This table collects calculated density and mean nearest-neighbour distance for 6 crystals of space group I-4m2 that contain phosphorus. The method throughout is MACE-MPA-0+D3(BJ), and the program is MACE. Unlike the other columns, the mean atomic mass was not calculated but simply taken from the formula.

\begin{tabular}{lrrr}
\hline
crystal & mean atomic mass (u) & density (g/cm³) & mean nearest-neighbour distance (Å) \\
\hline
B3AsP2 & 28.22 & 3.896 & 1.97 \\
Al2BAs2P & 40.93 & 3.604 & 2.25 \\
AlGa4P5 & 46.07 & 3.784 & 2.36 \\
Al4GaP5 & 33.25 & 2.738 & 2.36 \\
Al2In3P5 & 55.33 & 3.918 & 2.47 \\
Al3Sb2P & 59.24 & 3.850 & 2.52 \\
\hline
\end{tabular}

The mean nearest-neighbour distance and the mean atomic mass tend to go together here. Where the mean nearest-neighbour distance is larger, the mean atomic mass is mostly higher as well. Compare Al4GaP5 with Al2BAs2P: the mean nearest-neighbour distance of Al4GaP5 is larger (2.36 Å against 2.25 Å), while its mean atomic mass is lower (33.25 u against 40.93 u). This runs against the tendency. The largest mean nearest-neighbour distance in the table belongs to Al3Sb2P (2.52 Å). The smallest mean nearest-neighbour distance belongs to B3AsP2 (1.97 Å).